# Density, Fermi velocity and volume per atom of crystals that contain gallium

Values for density, Fermi velocity and volume per atom of 18 crystals that contain gallium come from r2SCAN calculations run in VASP.

| crystal | structure | density (g/cm³) | mean Fermi velocity (×10⁵ m/s) | volume per atom (Å³) |
|---|---|---|---|---|
| GaSb | P4/mmm | 6.284 | 10.1 | 25.30 |
| GaAlAs2 | P-3m1 | 5.479 | 7.0 | 18.68 |
| GaAuTe2 | P-3m1 | 8.702 | 7.3 | 24.90 |
| GaHgSe2 | R-3m | 8.122 | 11.2 | 21.89 |
| GaTe | CsCl type | 6.546 | 8.6 | 25.03 |
| GaCuSeS | P3m1 | 4.941 | 2.2 | 20.53 |
| GaFe3 | Fm-3m | 8.121 | 2.9 | 12.13 |
| GaMo | Cmcm | 9.142 | 3.9 | 15.05 |
| GaAuRe2 | P4/mmm | 17.759 | 4.8 | 14.94 |
| GaNi3 | Fm-3m | 9.217 | 3.2 | 11.07 |
| Ga2SbP | P4/mmm | 5.927 | 8.3 | 20.46 |
| GaAlAs2 | R-3m | 5.483 | 7.2 | 18.67 |
| MnGa2 | P4/mmm | 6.601 | 6.1 | 16.30 |
| Ga2Pb | CdI2 type | 8.114 | 12.8 | 23.65 |
| LiGa2Ir | Heusler | 10.260 | 8.7 | 13.70 |
| GaAlSb2 | R-3m | 5.958 | 8.9 | 23.70 |
| GaAlSb2 | C222 | 6.012 | 10.9 | 23.49 |
| VGaS2 | R-3m | 4.283 | 4.5 | 17.91 |

Where the Fermi velocity is higher, the volume per atom is mostly larger as well. LiGa2Ir breaks the pattern relative to GaCuSeS, with a higher Fermi velocity (8.7 ×10⁵ m/s vs 2.2 ×10⁵ m/s) but a smaller volume per atom (13.70 Å³ vs 20.53 Å³).